Calculations with r2SCAN in the unnamed code give the formation energy, phonon-limited resistivity at 300 K and basal-plane product of resistivity and mean free path of the 9 crystals of space group P4/mmm listed here.

```
crystal   formation energy (eV/atom)  resistivity from phonons at 300 K (μΩ cm)  basal-plane product of resistivity and mean free path (×10⁻¹⁶ Ω m²)
Zr2TiAl                        -0.20                                      54.82                                                                  8.1
NbMoSi4                        -0.44                                      18.19                                                                 17.3
AgPt5                           0.00                                      16.54                                                                  5.2
CuW                             0.40                                      15.38                                                                  5.2
In2Pd                          -0.42                                      10.96                                                                 11.3
Al3Ni2Ag                       -0.46                                       7.09                                                                  8.9
TiMo5                          -0.09                                       5.99                                                                  8.6
ZnNiCu2                        -0.12                                       3.98                                                                  9.5
Cu5Ag                           0.06                                       2.24                                                                  7.1
```

On the whole, the crystals whose formation energy is higher are those whose basal-plane product of resistivity and mean free path is smaller. The trend does not hold everywhere. Compared with Al3Ni2Ag, In2Pd has a higher formation energy (-0.42 eV/atom against -0.46 eV/atom), but its basal-plane product of resistivity and mean free path is larger (11.3 ×10⁻¹⁶ Ω m² against 8.9 ×10⁻¹⁶ Ω m²).